### Table of volume per atom and lattice parameter c for crystals of space group R-3m that contain iodine

PBE calculations in CP2K 2026.2 supplied the volume per atom and lattice parameter c of the 9 crystals of space group R-3m that contain iodine in the following table.

```
crystal  volume per atom (Å³)    c (Å)
Li2ICl                 22.257  19.3489
Ag2ICl                 25.615  19.9690
Na2ICl                 28.860  21.2878
Ca2IN                  23.174  22.0001
Ca2AsI                 31.725  22.6198
Sr2IN                  27.642  23.5442
K2ICl                  38.938  23.6592
Cs2IF                  42.754  25.1793
Ba2IN                  32.648  25.2019
```

The lattice parameter c and the volume per atom broadly go together: crystals whose lattice parameter c is larger mostly have a larger volume per atom. A departure from this is found for Ca2IN and Ag2ICl. Although the lattice parameter c of Ca2IN is larger (22.0001 Å versus 19.9690 Å), its volume per atom is smaller (23.174 Å³ versus 25.615 Å³). Averaged over the 4 crystals that contain chlorine, the lattice parameter c is 21.0662 Å, against 23.7091 Å for the others. PBE usually gives volumes slightly larger than measured, and hence densities slightly too low.